## Density and mean nearest-neighbour distance across a set of crystals of space group R-3m

For this report, 14 crystals of space group R-3m were studied. Their density and mean nearest-neighbour distance, as calculated with MACE-MPA-0 in MACE, are shown in the table. The mean atomic mass does not come from the calculations, since it is fixed by the chemical formula.

<table>
<tr><th>crystal</th><th>mean atomic mass (u)</th><th>density (g/cm³)</th><th>mean nearest-neighbour distance (Å)</th></tr>
<tr><td>W3Mo</td><td>161.87</td><td>16.88</td><td>2.7447</td></tr>
<tr><td>TaC</td><td>96.48</td><td>11.68</td><td>1.7804</td></tr>
<tr><td>NiMo</td><td>77.32</td><td>9.57</td><td>2.6612</td></tr>
<tr><td>GeBi2Te2S2</td><td>115.70</td><td>6.86</td><td>2.8679</td></tr>
<tr><td>ScInN2</td><td>46.95</td><td>6.40</td><td>2.2836</td></tr>
<tr><td>CrAgO2</td><td>47.97</td><td>6.28</td><td>2.0557</td></tr>
<tr><td>SrPbTe2</td><td>137.50</td><td>6.18</td><td>3.3225</td></tr>
<tr><td>Co3BiO8</td><td>42.81</td><td>5.93</td><td>1.9239</td></tr>
<tr><td>MnNi6O8</td><td>35.67</td><td>5.85</td><td>2.0341</td></tr>
<tr><td>YTlS2</td><td>89.35</td><td>5.57</td><td>2.8916</td></tr>
<tr><td>Li6AgBiO6</td><td>32.46</td><td>4.91</td><td>2.0332</td></tr>
<tr><td>Mn3Co3S8</td><td>42.72</td><td>4.62</td><td>2.1965</td></tr>
<tr><td>KInO2</td><td>46.48</td><td>4.41</td><td>2.2897</td></tr>
<tr><td>Al2SbP</td><td>51.67</td><td>4.40</td><td>2.6211</td></tr>
</table>

SrPbTe2 has the largest mean nearest-neighbour distance in the table (3.3225 Å), while the smallest mean nearest-neighbour distance belongs to TaC (1.7804 Å). On the whole, the mean nearest-neighbour distance tends to be larger where the mean atomic mass is higher. TaC departs from this tendency: its mean atomic mass is higher than that of KInO2 (96.48 u against 46.48 u), yet its mean nearest-neighbour distance is smaller (1.7804 Å against 2.2897 Å).